The table lists the mean nearest-neighbour distance and surface energy of 10 films with (110) faces, calculated with PET-OMat-S in UPET.

| crystal | crystal structure | film | mean nearest-neighbour distance (Å) | surface energy (J/m²) |
|---|---|---|---|---|
| FeNiPt2(110) | Pmmm | 4.3 Å | 2.57 | 1.66 |
| W2MoSi6(110) | I4/mmm | 6.8 Å | 2.56 | 2.06 |
| Al4CoPtRu2(110) | P4/mmm | 8.4 Å | 2.53 | 1.85 |
| Mn(110) | fcc | 16.1 Å | 2.50 | 2.77 |
| ScP(110) | rock salt | 3.7 Å | 2.50 | 1.24 |
| CoCu2Ag(110) | P4/mmm | 7.6 Å | 2.50 | 1.33 |
| GaAs(110) | zinc blende | 12.1 Å | 2.47 | 0.55 |
| VFeSb(110) | half-Heusler | 10.1 Å | 2.45 | 1.61 |
| HfNiSi(110) | half-Heusler | 10.1 Å | 2.43 | 2.23 |
| TiNiSi(110) | half-Heusler | 3.9 Å | 2.29 | 2.14 |

In this set, the mean nearest-neighbour distance does not follow the surface energy in any clear way. Across the table the mean nearest-neighbour distance ranges from 2.29 Å for TiNiSi(110) to 2.57 Å for FeNiPt2(110).